Here are volume per atom and density for 12 crystals that contain oxygen. Every value was calculated with PBE+U, using SIESTA.

| crystal | structure | volume per atom (Å³) | density (g/cm³) |
|---|---|---|---|
| NaLi3VInO6 | P1 | 12.90 | 3.278 |
| Mg2TiO4 | spinel | 11.09 | 3.434 |
| MnFeS2O8 | C2/m | 12.02 | 3.488 |
| NiCO3 | R-3c | 9.35 | 4.218 |
| ZrTiO4 | P2/c | 13.31 | 4.222 |
| SrCaTi2O6 | Imm2 | 12.07 | 4.394 |
| YVO4 | I4_1/a | 12.15 | 4.642 |
| SnO2 | P3_121 | 17.06 | 4.890 |
| HfTiO4 | I-4m2 | 13.22 | 6.080 |
| VCdBiO6 | P-1 | 14.11 | 6.122 |
| ZrHf2TiO8 | C222 | 13.85 | 6.237 |
| Ag2O | Pn-3m | 18.85 | 6.804 |

For NiCO3 the volume per atom is 9.35 Å³, the smallest in the set, whereas Ag2O reaches 18.85 Å³, the largest. Mostly, the crystals with a higher density also show a larger volume per atom.

Against the tendency, NiCO3 and NaLi3VInO6 stand the other way round in volume per atom: NiCO3 has the higher density (4.218 g/cm³ vs. 3.278 g/cm³), but a volume per atom of 9.35 Å³, which is smaller than 12.90 Å³. The relation used throughout is simple: divide the mean atomic mass (in u) by the volume per atom (in Å³) and multiply by 1.6605 to get the density in g/cm³. Between NiCO3 and ZrTiO4 there is little difference in density (4.218 g/cm³ vs. 4.222 g/cm³), but a clear one in volume per atom (9.35 Å³ vs. 13.31 Å³).